### Calculated density of states near the Fermi level and surface energy for films with (001) faces

Listed here are 8 films with (001) faces and their density of states near the Fermi level and surface energy, each value calculated by GPAW 26.7.0 with PBEsol.

| crystal | crystal structure | film | DOS within 0.2 eV of the Fermi level (states/eV per atom) | surface energy (J/m²) |
|---|---|---|---|---|
| V4GaS8(001) | F-43m | 14.3 Å | 0.59 | 0.472 |
| Al2Cu(001) | P2/m | 6.5 Å | 0.40 | 1.078 |
| CoPtSi2(001) | P2_1 | 14.1 Å | 0.34 | 1.254 |
| WSiGe(001) | C2/m | 12.1 Å | 0.43 | 1.593 |
| ZrN(001) | rock salt | 13.7 Å | 0.30 | 1.614 |
| NiRuGe2(001) | P2_1/m | 6.3 Å | 0.52 | 1.814 |
| NiCu6(001) | C2/m | 22.5 Å | 0.42 | 1.928 |
| Fe(001) | bcc | 5.6 Å | 1.49 | 3.049 |

Density of states near the Fermi level and surface energy are not clearly related here.